Calculated values of band gaps are given for 12 crystals of space group R-3c. The calculations used HSE03 in VASP. Each structure had first been relaxed with PBEsol. The mean atomic mass is not a calculated result but follows from the formula.

```
crystal,mean atomic mass (u),band gap (eV)
AlF3,21,9.9
Al2O3,20,7.7
YAlO3,33,6.6
Sc2O3,28,5.8
LiTaO3,47,4.5
InBO3,35,4.5
Ga2O3,37,4.3
LiNbO3,30,3.5
TaAgO3,67,2.9
TiHgO3,59,2.6
In2O3,56,2.5
LiBiO3,53,1.4
```

As a tendency, a larger band gap goes with a lower mean atomic mass. TaAgO3 and LiBiO3 run against this: TaAgO3 has the larger band gap (2.9 eV against 1.4 eV), yet its mean atomic mass is higher, 67 u against 53 u. Down one group of the periodic table, the band gap decreases step by step: Al2O3 7.7 eV, Ga2O3 4.3 eV, In2O3 2.5 eV.